# Crystals that contain lead: calculated volume per atom, net spin moment per atom and density

We consider 6 crystals that contain lead. Their volume per atom, net spin moment per atom and density were calculated at the PBEsol level with VASP 6.6.1 and are listed in the table. The mean atomic mass is given for reference and follows from the formula, not from the calculations.

| crystal | volume per atom (Å³) | mean atomic mass (u) | net moment per atom (μB) | density (g/cm³) |
|---|---|---|---|---|
| TiSnPbC (P3m1) | 20.413 | 96.4 | 0.3 | 7.8 |
| V6GaPb (Pm-3) | 14.260 | 72.8 | 0.2 | 8.5 |
| Fe2PbS3 (Cmcm) | 17.491 | 69.2 | 0.3 | 6.6 |
| Mn4Pb4As3P (Pmm2) | 19.960 | 108.7 | 0.0 | 9.0 |
| MnPbO4 (Cmmm) | 11.587 | 54.4 | 0.5 | 7.8 |
| NiWPb2O6 (Fm-3m) | 12.304 | 75.3 | 0.2 | 10.2 |

- Of all entries, NiWPb2O6 shows the highest density and Fe2PbS3 the lowest, at 10.2 g/cm³ and 6.6 g/cm³ respectively.
- As a rule, though not without exceptions, the crystals with the higher densities show the smaller net spin moments per atom.
- MnPbO4 runs against this trend. Its density is higher than that of Fe2PbS3 (7.8 g/cm³ against 6.6 g/cm³), yet its net spin moment per atom is larger (0.5 μB against 0.3 μB).